Calculations with PET-MAD-S 1.6, carried out in UPET, provide the maximum zone-centre phonon frequency without LO shift and mean nearest-neighbour distance of the 11 crystals of space group Imm2 that contain tellurium listed in the table below.

<table>
<tr><th>crystal</th><th>max. phonon at Γ, no LO shift (cm⁻¹)</th><th>mean nearest-neighbour distance (Å)</th></tr>
<tr><td>In2Sb2Te3Se3</td><td>159.3</td><td>2.90</td></tr>
<tr><td>SbAsTe2Se</td><td>181.3</td><td>2.88</td></tr>
<tr><td>Hg2SnTeSe2</td><td>144.8</td><td>2.88</td></tr>
<tr><td>GeBi2Te2Se2</td><td>215.3</td><td>2.76</td></tr>
<tr><td>Au2SnTe3</td><td>171.0</td><td>2.73</td></tr>
<tr><td>Zn3Cd4Te7</td><td>185.4</td><td>2.72</td></tr>
<tr><td>ZnCd2Te3</td><td>173.0</td><td>2.71</td></tr>
<tr><td>Sc2GeTe2Se2</td><td>231.8</td><td>2.70</td></tr>
<tr><td>Mg3Te2Se</td><td>285.8</td><td>2.66</td></tr>
<tr><td>WSnTe2S2</td><td>400.5</td><td>2.57</td></tr>
<tr><td>GaBiTeS2</td><td>373.1</td><td>2.47</td></tr>
</table>

On the whole, the maximum zone-centre phonon frequency without LO shift is lower where the mean nearest-neighbour distance is larger. GeBi2Te2Se2 departs from this tendency: its mean nearest-neighbour distance is larger than that of ZnCd2Te3 (2.76 Å against 2.71 Å), yet its maximum zone-centre phonon frequency without LO shift is higher (215.3 cm⁻¹ against 173.0 cm⁻¹). Of the crystals in the table, WSnTe2S2 has the highest maximum zone-centre phonon frequency without LO shift (400.5 cm⁻¹) and Hg2SnTeSe2 the lowest (144.8 cm⁻¹).